**Exercise: Poisson's ratio, shear modulus, Debye temperature and mean nearest-neighbour distance of crystals that contain potassium**

We consider 8 crystals that contain potassium. For each of them, Poisson's ratio, shear modulus, Debye temperature and mean nearest-neighbour distance were calculated with LDA, using CP2K 2026.2.

```
crystal           structure  Poisson's ratio  shear modulus (GPa)  elastic Debye temperature (K)  mean nearest-neighbour distance (Å)
KBiO3      cubic perovskite           0.1934                 72.5                         442.09                                2.275
RbKAlAgF6             F-43m           0.3823                 17.7                         278.95                                2.077
RbKSn2O3               R-3m           0.2460                 22.4                         263.38                                2.290
KScTe2                 R-3m           0.2428                 22.8                         234.65                                3.022
KInSe2               I4/mcm           0.2562                 16.5                         203.79                                2.795
KHgSb              P6_3/mmc           0.2403                 16.7                         169.96                                3.061
RbKTe          half-Heusler           0.3214                  6.2                         132.72                                3.528
KTlBr2                P-3m1           0.3443                  7.6                         128.27                                3.212
```

There is a general trend between the mean nearest-neighbour distance and the Debye temperature. It is not strict, but a larger mean nearest-neighbour distance mostly means a lower Debye temperature. KBiO3 and RbKAlAgF6 run against this tendency. Although KBiO3 has the larger mean nearest-neighbour distance (2.275 Å, compared with 2.077 Å for RbKAlAgF6), its Debye temperature of 442.09 K is higher than the 278.95 K of RbKAlAgF6. Compare KBiO3 and RbKSn2O3. Their mean nearest-neighbour distances are nearly equal, 2.275 Å and 2.290 Å. Their Debye temperatures differ clearly, 442.09 K against 263.38 K. The largest mean nearest-neighbour distance in the table belongs to RbKTe, at 3.528 Å. The smallest belongs to RbKAlAgF6, at 2.077 Å.